### Point defects in crystals that contain calcium: maximum atomic spin moment and maximum gap near the Fermi level

Here you find calculated maximum atomic spin moment and maximum gap near the Fermi level for 8 point defects in crystals that contain calcium. The method is HSE06@PBE, and the program is GPAW 26.7.0. The structures used here come from an earlier relaxation with PBEsol, which is another method.

\begin{tabular}{lrrrr}
\hline
crystal & crystal structure & defect & max. spin moment of an atom (μB) & max. gap near the Fermi level (eV) \\
\hline
CaF2 & Pnma & F vacancy (3-fold site), cell of 23 atoms & 0.03 & 6.930 \\
Sr3CaHF7 & Amm2 & F vacancy (site 2 of 5), cell of 23 atoms & 0.03 & 3.476 \\
CaH2CClO3 & C2/m & Li interstitial, cell of 33 atoms & 0.11 & 3.827 \\
SrCaF4 & R-3m & F interstitial, cell of 25 atoms & 0.42 & 6.565 \\
CaBr2 & Pnnm & Se-doped, cell of 24 atoms & 0.35 & 3.338 \\
CaSiO3 & P-1 & B-doped, cell of 30 atoms & 0.30 & 4.449 \\
Na3Ca2LiI2N2 & Fmmm & Sb-doped, cell of 30 atoms & 0.16 & 1.125 \\
Ca2IN & R-3m & Ca vacancy, cell of 27 atoms & 0.18 & 2.452 \\
\hline
\end{tabular}

In this table, maximum atomic spin moment and maximum gap near the Fermi level show no clear relation.